## Formation energy, Young's modulus, elastic constant C12 and minimum optical phonon frequency calculated for crystals of space group R3m

The following table contains formation energy, Young's modulus, elastic constant C12 and minimum optical phonon frequency for 12 crystals of space group R3m. The values were calculated with MACE at the MACE-MPA-0 level.

```
crystal      formation energy (eV/atom)  Young's modulus (GPa)  C12 (GPa)  min. optical phonon at Γ (cm⁻¹)
MgGeSeC                           0.265                  37.26      50.61                            85.98
LiGaAsI                          -0.673                  38.65      22.32                            43.25
Ga7BiAs3N3                       -0.077                  45.58      28.84                            17.87
Ga2In2Sb3N                        0.053                  49.48      34.84                            28.10
Al2GaIn4Sb7                      -0.122                  51.70      29.76                            21.14
Al2GaIn4As7                      -0.297                  61.38      40.10                            25.12
GaCuO2                           -1.187                  68.99     128.90                            84.36
Al4As2PN                         -0.499                  73.43      68.65                            61.35
Zn6CdO7                          -1.487                  97.17      89.63                            33.92
ZrHfGeSnO6                       -2.620                 110.04     111.11                            67.40
Al7GaNi4                         -0.442                 125.55      74.44                            72.11
Ti5AlRuC3                        -0.722                 222.33     118.99                            63.61
```

Among the crystals listed, GaCuO2 has the highest elastic constant C12, at 128.90 GPa, and LiGaAsI the lowest, at 22.32 GPa. Where the elastic constant C12 is higher, the Young's modulus is, as a rule, higher too.

Against this trend, the Young's modulus of GaCuO2 (68.99 GPa) is lower than that of Al7GaNi4 (125.55 GPa), even though the elastic constant C12 of GaCuO2 (128.90 GPa) is higher than that of Al7GaNi4 (74.44 GPa). The 3 crystals that contain oxygen have a mean elastic constant C12 of 109.88 GPa, the others one of 52.06 GPa.

Some of these crystals exist only on paper, and calculations of this kind do not show whether all of them can be made.